Films that contain calcium compared by mean nearest-neighbour distance and surface energy

For 19 films that contain calcium, the mean nearest-neighbour distance and surface energy were calculated with PET-OMAD-S in UPET 0.3.1. The results are listed in the table below.

| crystal | crystal structure | film | mean nearest-neighbour distance (Å) | surface energy (J/m²) |
|---|---|---|---|---|
| SrCaSi(001) | Pnma | 9.1 Å | 2.999 | 0.60 |
| CaGaPt(010) | Pnma | 4.4 Å | 2.579 | 0.85 |
| CaZn2As2(11-20) | P-3m1 | 8.4 Å | 2.554 | 0.71 |
| Ca3Hg2(100) | P4/mbm | 12.6 Å | 3.134 | 0.65 |
| CaHfPt2(010) | Amm2 | 8.5 Å | 2.717 | 1.33 |
| CaSO4(001) | Cmcm | 14.0 Å | 1.624 | 0.35 |
| CaRu4Sn6(001) | I-42m | 14.7 Å | 2.673 | 1.48 |
| SrCaO4(100) | I422 | 7.3 Å | 1.814 | 0.99 |
| Ca2Si(111) | antifluorite | 16.6 Å | 3.061 | 0.49 |
| Ca2Au2Pb(100) | P4/mbm | 4.0 Å | 2.931 | 0.83 |
| CaLiAlF6(11-20) | P312 | 10.0 Å | 1.837 | 0.72 |
| Ca2Si2As3Br3(010) | Cm | 6.2 Å | 2.495 | 0.05 |
| CaAg(100) | Cmcm | 4.0 Å | 2.884 | 0.68 |
| CaGaAgSb2(11-20) | P3m1 | 9.1 Å | 2.764 | 0.45 |
| CaCdAsBr(11-20) | P-6m2 | 4.8 Å | 2.677 | 0.13 |
| CaBe2Ge2(110) | P4/nmm | 4.0 Å | 2.378 | 0.97 |
| Ca2ZrSnS6(010) | P2_1/c | 7.0 Å | 2.470 | 0.59 |
| BaSrCa8(110) | P4/m | 12.4 Å | 3.825 | 0.49 |
| CaN2(100) | I4/mmm | 3.6 Å | 1.600 | 0.65 |

The surface energy is highest for CaRu4Sn6(001) (1.48 J/m²) and lowest for Ca2Si2As3Br3(010) (0.05 J/m²). The table shows no clear relation between mean nearest-neighbour distance and surface energy. Of the crystals in the table, 3 contain arsenic. Their mean surface energy is 0.30 J/m², against 0.76 J/m² for the remaining crystals.